Calculations with SevenNet-l3i5 in SevenNet gave the elastic constant C11, longitudinal speed of sound and elastic constant C33 of 10 crystals that contain zirconium shown in the table.

```
crystal     structure  C11 (GPa)  longitudinal speed of sound (km/s)  C33 (GPa)
Zr4GeO10         R-3m      318.9                                 7.4      295.6
ZrTaNb2N4        P3m1      516.1                                 7.3      499.4
Zr2HfTiN4       I-4m2      495.8                                 7.2      517.1
Zr3HfN4        P4/mmm      402.7                                 6.9      463.6
Ba2SrZr3O9      P-3m1      261.8                                 6.8      249.6
Zr3C2            R-3c      273.0                                 6.7      292.2
ZrHfCN           P3m1      410.6                                 6.4      465.6
Zr2Hf3B4N         R3m      305.6                                 5.8      281.1
ZrAl6W         P4/mmm      166.4                                 5.8      210.7
ZrZnP           P-62m      158.9                                 5.0      181.3
```

- Among the crystals listed, longitudinal speed of sound is highest for Zr4GeO10 and lowest for ZrZnP, with 7.4 km/s and 5.0 km/s respectively.
- Elastic constant C33 and longitudinal speed of sound tend to rise together across the table.
- One exception: elastic constant C33 is 517.1 GPa for Zr2HfTiN4 and 295.6 GPa for Zr4GeO10, while longitudinal speed of sound is 7.2 km/s for Zr2HfTiN4 and 7.4 km/s for Zr4GeO10, so the longitudinal speed of sound of Zr2HfTiN4 is lower despite its higher elastic constant C33.